The table lists the ionisation energy, minimum direct gap and electron affinity of 8 films that contain chlorine, calculated with PBEsol in GPAW. Before these calculations, each structure was relaxed with PBE.

```
crystal	crystal structure	film	ionisation energy (eV)	minimum direct gap (eV)	electron affinity (eV)
LiYNCl(11-20)	R3m	7.0 Å	3.7	2.038	1.7
Tl2Ag2AsCl(100)	Pmn2_1	4.6 Å	4.6	1.269	3.4
CuCl(10-10)	wurtzite	6.6 Å	4.7	1.019	3.7
KCl(110)	CsCl type	16.3 Å	5.6	4.226	1.4
TlCl(001)	rock salt	13.1 Å	5.6	2.884	2.7
CsClO3(100)	Pmn2_1	16.4 Å	6.3	5.217	1.0
Rb2TiCl6(111)	Fm-3m	17.7 Å	6.7	2.203	4.5
Li4Cl3F(10-10)	–	14 Å, F at the surface	7.0	5.700	1.3
```

- The largest minimum direct gap in the table belongs to Li4Cl3F(10-10) (5.700 eV), the smallest to CuCl(10-10) (1.019 eV).
- As a rule, a larger electron affinity goes with a smaller minimum direct gap, though not in every case.
- Rb2TiCl6(111) and Tl2Ag2AsCl(100) do not fit. The electron affinity is larger for Rb2TiCl6(111) (4.5 eV against 3.4 eV), while the minimum direct gap of Rb2TiCl6(111) is larger (2.203 eV against 1.269 eV).